Table of formation energy, band gap and density for crystals of space group P4/mmm that contain oxygen

The table below covers 10 crystals of space group P4/mmm that contain oxygen. For each one it gives the formation energy, band gap and density as I computed them with r2SCAN in VASP 6.6.1.

```
crystal      formation energy (eV/atom)  band gap (eV)  density (g/cm³)
TaRuPb2O6                         -1.85           0.00           10.142
HfSnPb2O6                         -2.21           2.97            9.730
InAgO                             -0.34           0.00            7.588
Ba2ZrTaO6                         -3.40           0.00            7.460
TiPbTeO2                          -1.44           0.00            7.430
Ba4Zr5PbO15                       -3.46           3.76            6.524
W2TeO9                            -1.81           0.64            6.504
Sr3HfTi2O9                        -3.56           2.23            5.961
BaSr2Zr3O9                        -3.62           3.79            5.578
Ca2Ni2O5                          -1.97           0.00            4.613
```

- I see a tendency for a higher formation energy to come with a smaller band gap, with a few entries that don't follow it.
- It doesn't hold for every pair. For W2TeO9 I get a formation energy of -1.81 eV/atom and a band gap of 0.64 eV, for Ba2ZrTaO6 a formation energy of -3.40 eV/atom and a band gap of 0.00 eV, so W2TeO9 has the higher formation energy but its band gap is larger.
- The mean band gap is 2.52 eV among the 3 crystals that contain zirconium, against 0.83 eV among those that don't.